For 10 films that contain gallium, the band gap, ionisation energy and surface energy were calculated with PBE using VASP, and the results are collected in the following table.

```
crystal	crystal structure	film	band gap (eV)	ionisation energy (eV)	surface energy (J/m²)
Al3Ga2As5(100)	Imm2	6.1 Å	0.3	5.221	0.701
AlGa2As3(11-20)	P3m1	6.1 Å	0.3	5.127	0.650
AlGaO3(100)	C2/m	15.7 Å	2.6	6.896	0.621
AlGaInAs3(010)	Imm2	6.2 Å	0.3	5.002	0.599
AlGa5As6(010)	Cm	6.1 Å	0.4	5.116	0.599
Al2Ga2Sb3As(11-20)	R3m	6.5 Å	0.1	4.855	0.509
Ga3InAs4(010)	Cm	6.2 Å	0.9	5.260	0.465
GaSb(110)	zinc blende	11.0 Å	0.4	4.497	0.460
Ga2InSb3(010)	Imm2	20.2 Å	0.2	4.458	0.426
Al2GaIn2As5(11-20)	R3m	4.2 Å	1.7	5.347	0.422
```

- Sorting the crystals by ionisation energy reveals a general tendency for the band gap to be larger where the ionisation energy is higher.
- A counterexample is provided by Al3Ga2As5(100), whose ionisation energy of 5.221 eV is higher than the 4.497 eV of GaSb(110), while its band gap of 0.3 eV is smaller than that of GaSb(110), which is 0.4 eV.
- For the 3 crystals that contain antimony, the ionisation energy averages 4.603 eV. The remaining entries average 5.424 eV.